All 9 crystals of space group I-4m2 in the table were run with PBEsol in VASP 6.6.1, and the columns give lattice parameter a and Drude plasma energy.

| crystal | a (Å) | Drude plasma energy (eV) |
|---|---|---|
| TiAl2Ir | 3.886 | 4.31 |
| Zr2Mo2CN | 4.441 | 3.07 |
| TiGaAgRu | 3.756 | 4.48 |
| AlCu2Pt | 3.742 | 6.93 |
| CoNiCuMo | 3.542 | 4.24 |
| HfPdRuSi2 | 3.901 | 4.92 |
| HfNiRuSi2 | 3.784 | 4.66 |
| NiPtGe | 3.819 | 6.50 |
| HfPtRuSi2 | 3.929 | 5.01 |

For these crystals, knowing the Drude plasma energy tells you little about the lattice parameter a. Going down the group in HfNiRuSi2 4.66 eV, HfPdRuSi2 4.92 eV, HfPtRuSi2 5.01 eV, the Drude plasma energy rises at every step. The highest Drude plasma energy in the table belongs to AlCu2Pt at 6.93 eV, and the lowest to Zr2Mo2CN at 3.07 eV. For the 3 entries that contain platinum, the mean Drude plasma energy comes to 6.15 eV. The remaining crystals average 4.28 eV.

Calculations like these do not show whether all of these crystals can actually be made, and some exist only on paper.